Results for crystals of space group Pm: Young's modulus, density and bulk modulus

This table covers 17 crystals of space group Pm. The Young's modulus, density and bulk modulus shown for each were computed with MACE-MPA-0, and the runs were done in MACE 0.3.16.

| crystal | Young's modulus (GPa) | density (g/cm³) | bulk modulus (GPa) |
|---|---|---|---|
| HfTiNb4Mn2P4 | 201.28 | 7.9 | 166.8 |
| Si5Sn | 96.12 | 3.2 | 78.9 |
| TaPt4MoSi6 | 229.31 | 11.3 | 192.5 |
| Ta3NiSi4 | 172.10 | 10.2 | 200.7 |
| BaSr2Ca3Hg4 | 28.25 | 5.9 | 24.7 |
| ZnCd2HgS4 | 45.17 | 5.2 | 51.9 |
| In3BiAsP | 37.93 | 5.7 | 45.1 |
| GeSn6C | 36.70 | 5.7 | 39.9 |
| TaNbC2 | 219.98 | 10.1 | 271.4 |
| NiAg2PtSi4 | 69.90 | 7.1 | 76.3 |
| Cd2SeSO8 | 61.07 | 4.7 | 53.2 |
| ZrTiNb2O8 | 150.96 | 5.7 | 133.7 |
| Ni7PtSi6Ge2 | 179.15 | 7.4 | 157.8 |
| Zr2NbCN2 | 247.43 | 6.8 | 230.4 |
| Cs3RbPb4Br12 | 13.91 | 4.7 | 11.4 |
| Ti2CoPdSi4 | 126.60 | 5.3 | 129.4 |
| Fe3Ni5 | 200.72 | 8.4 | 179.7 |

If you sort the crystals by bulk modulus, the density mostly increases along with it, though a few crystals break the pattern. One exception is Si5Sn, with a bulk modulus of 78.9 GPa and a density of 3.2 g/cm³, compared with BaSr2Ca3Hg4, with a bulk modulus of 24.7 GPa and a density of 5.9 g/cm³. Its bulk modulus is higher, but its density is lower. A second exception is Cd2SeSO8 against GeSn6C: Cd2SeSO8 has the higher bulk modulus (53.2 GPa against 39.9 GPa), yet its density of 4.7 g/cm³ is lower than the 5.7 g/cm³ of GeSn6C. The 3 crystals that contain tantalum have a mean density of 10.5 g/cm³, and the others one of 6.0 g/cm³. In this table, TaPt4MoSi6 has the highest density, at 11.3 g/cm³, and Si5Sn the lowest, at 3.2 g/cm³.